Table of mean nearest-neighbour distance and elastic constant C12: crystals that contain tellurium

For 10 crystals that contain tellurium we calculated the mean nearest-neighbour distance and elastic constant C12 with PBEsol in CP2K. The values are set out in the following table.

| crystal | mean nearest-neighbour distance (Å) | C12 (GPa) |
|---|---|---|
| CuGeTeSe (P4/mmm) | 2.73 | 73.8 |
| ZnCd4Te5 (R3m) | 2.77 | 32.5 |
| CdTe (zinc blende) | 2.83 | 36.4 |
| Ge4Te3Se (R3m) | 2.76 | 21.0 |
| Hg4TeSe2S (P3m1) | 2.65 | 42.4 |
| LiZnPTe4 (I-4) | 2.56 | 10.3 |
| SnTe (R3m) | 3.18 | 17.3 |
| GeSnTeS (R3m) | 2.84 | 25.1 |
| CdPbTeSe (R3m) | 2.98 | 38.4 |
| Ta2Te5 (I4/mmm) | 2.64 | 63.9 |

The mean nearest-neighbour distance and the elastic constant C12 do not appear to be related in any consistent way here.